# Computed values of band gaps for crystals that contain germanium

I used GPAW with SCAN to calculate the band gaps for 10 crystals that contain germanium. The table gives the values I obtained. All structures were taken from an earlier relaxation with rev-vdW-DF2. The mean atomic mass follows from the formula of each crystal and was not obtained from the calculations.

| crystal | structure | mean atomic mass (u) | band gap (eV) |
|---|---|---|---|
| SiGePbC | P3m1 | 80.0 | 0.00 |
| GaGe2BiTe5 | P3m1 | 118.0 | 0.00 |
| SiGe3C2 | P3m1 | 45.0 | 0.00 |
| Al2Ge2Te5 | P-3m1 | 93.0 | 0.00 |
| Al2CuGeTe5 | P3m1 | 92.0 | 0.00 |
| Ge2Sn2TeSe2S | Pm | 87.5 | 0.32 |
| GeBi4Te7 | P-3m1 | 150.1 | 0.39 |
| YGe2SbTe5 | P3m1 | 110.4 | 0.49 |
| Ge3SnTeSe3 | Pm | 87.6 | 0.60 |
| Ga2Ge2O5 | P-3m1 | 40.5 | 0.81 |

As far as this table shows, the mean atomic mass does not follow the band gap in any obvious way.